**Results for crystals that contain silicon: bulk modulus, density and shear modulus**

The table lists the bulk modulus, density and shear modulus of 12 crystals that contain silicon, calculated with PET-MAD-S 1.6 in UPET.

| crystal | structure | bulk modulus (GPa) | density (g/cm³) | shear modulus (GPa) |
|---|---|---|---|---|
| Ru2SiGe | R-3m | 214.67 | 9.7 | 119 |
| Pd5Pt3Si7Ge | Pm | 155.67 | 9.6 | 70 |
| W2MoSi6 | C222 | 200.61 | 8.8 | 148 |
| Zr2Ta2Si3Ge | Pm | 142.18 | 8.4 | 72 |
| TaNbSi4 | P2 | 161.84 | 7.4 | 140 |
| SiGe3Pb2 | P3m1 | 51.44 | 6.4 | 24 |
| SiSn2Pb | P3m1 | 43.49 | 6.0 | 18 |
| Si7PbC8 | P3m1 | 188.26 | 4.6 | 145 |
| Si2Ge3Sn | Cm | 66.49 | 4.6 | 38 |
| MoSi3C4 | P3m1 | 208.79 | 4.3 | 125 |
| TiVSi2 | R-3m | 126.79 | 4.2 | 60 |
| Mg4SiGe3N8 | P1 | 161.66 | 4.1 | 97 |

No clear relation between the bulk modulus and the density is seen in this table. TaNbSi4 and Mg4SiGe3N8 have nearly the same bulk modulus (161.84 GPa and 161.66 GPa), but clearly different values of the density (7.4 g/cm³ and 4.1 g/cm³).